Crystals of two elements: computed maximum zone-centre phonon frequency without LO shift and volume per atom

This table holds 16 crystals of two elements. Its columns give the maximum zone-centre phonon frequency without LO shift and volume per atom. All values came from rVV10 calculations in the unnamed code.

| crystal | structure | max. phonon at Γ, no LO shift (cm⁻¹) | volume per atom (Å³) |
|---|---|---|---|
| BaI2 | R-3m | 109.79 | 49.77 |
| In2Te3 | Cmc2_1 | 173.26 | 35.28 |
| CrI3 | R-3 | 235.81 | 34.18 |
| SnS2 | Ibam | 367.96 | 29.17 |
| NbTe2 | R3m | 223.87 | 27.98 |
| InS | R3m | 276.66 | 27.24 |
| FeBr3 | R-3 | 203.10 | 27.06 |
| SnSe2 | CdI2 type | 221.20 | 27.02 |
| GaSe | R3m | 286.81 | 25.63 |
| TiSe2 | R3m | 280.31 | 22.68 |
| PtSe2 | CdI2 type | 206.09 | 21.78 |
| WSe2 | R3m | 287.01 | 21.38 |
| B3As | Cm | 1162.81 | 13.00 |
| Ni3Ge | Cu3Au type | 277.96 | 11.66 |
| CrO2 | R3m | 758.65 | 9.77 |
| BN | wurtzite | 1111.39 | 6.04 |

We saw a tendency in the table. Where the volume per atom was larger, the maximum zone-centre phonon frequency without LO shift was mostly lower. Compare SnS2 with PtSe2. The volume per atom of SnS2 was 29.17 Å³, that of PtSe2 was 21.78 Å³. The maximum zone-centre phonon frequency without LO shift came to 367.96 cm⁻¹ and 206.09 cm⁻¹. So the maximum zone-centre phonon frequency without LO shift of SnS2 was higher, against the tendency.